## Electron affinity, band gap and ionisation energy of films that contain silicon

Listed below are 7 films that contain silicon together with their electron affinity, band gap and ionisation energy. All values were calculated with LDA using GPAW. The crystal structures had been relaxed with PBE before these calculations.

| crystal | crystal structure | film | electron affinity (eV) | band gap (eV) | ionisation energy (eV) |
|---|---|---|---|---|---|
| SiC(10-10) | wurtzite | 16.1 Å, H-capped | 2.41 | 2.5 | 4.956 |
| SiGe4Sn(11-20) | P3m1 | 4.1 Å, H-capped | 3.27 | 1.7 | 4.991 |
| SiSn(100) | Pmm2 | 6.4 Å, H-capped | 3.43 | 1.3 | 4.710 |
| Si2N2O(010) | Cmc2_1 | 8.3 Å | 3.62 | 3.0 | 6.626 |
| Si3GeSn2C4(11-20) | P3m1 | 3.4 Å | 4.00 | 0.8 | 4.824 |
| SiO2(001) | P4_12_12 | 10.7 Å | 4.81 | 3.6 | 8.389 |
| SiGeO4(100) | Cmmm | 9.2 Å | 5.84 | 2.3 | 8.098 |

In general, the ionisation energy is higher where the band gap is larger. This does not hold for every pair. SiC(10-10) has a larger band gap than SiGe4Sn(11-20) (2.5 eV against 1.7 eV), but a lower ionisation energy (4.956 eV against 4.991 eV). The mean ionisation energy is 7.704 eV for the 3 crystals that contain oxygen and 4.870 eV for all others. Among the listed crystals, the ionisation energy is highest for SiO2(001), at 8.389 eV, and lowest for SiSn(100), at 4.710 eV.